## Table of mean nearest-neighbour distance and density for crystals of space group P-3m1

We calculated the mean nearest-neighbour distance and density of 9 crystals of space group P-3m1. The method was PBE+U, and the program was GPAW. Unlike the other columns, the mean atomic mass follows directly from the formula.

| crystal | mean atomic mass (u) | mean nearest-neighbour distance (Å) | density (g/cm³) |
|---|---|---|---|
| K3NaCr2O8 | 26.6 | 1.941 | 2.6 |
| K3Cr2AgO8 | 32.7 | 1.944 | 3.2 |
| AlGaCu2O4 | 36.0 | 1.911 | 5.4 |
| ScGaCu2O4 | 38.2 | 1.923 | 5.1 |
| ScInCu2O4 | 43.9 | 1.939 | 5.3 |
| CsCu3O2 | 59.3 | 2.137 | 4.4 |
| LuInCu2O4 | 60.1 | 1.953 | 6.8 |
| AlGaHg2O4 | 70.2 | 2.096 | 8.8 |
| CsAu3O2 | 126.0 | 2.372 | 7.3 |

The table shows a trend. When the mean nearest-neighbour distance is larger, the mean atomic mass is mostly higher too. Among the departures from this tendency is K3NaCr2O8. Its mean nearest-neighbour distance of 1.941 Å exceeds the 1.911 Å of AlGaCu2O4, whereas its mean atomic mass (26.6 u) is lower than the 36.0 u found for AlGaCu2O4. The mean nearest-neighbour distance is largest for CsAu3O2 (2.372 Å) and smallest for AlGaCu2O4 (1.911 Å).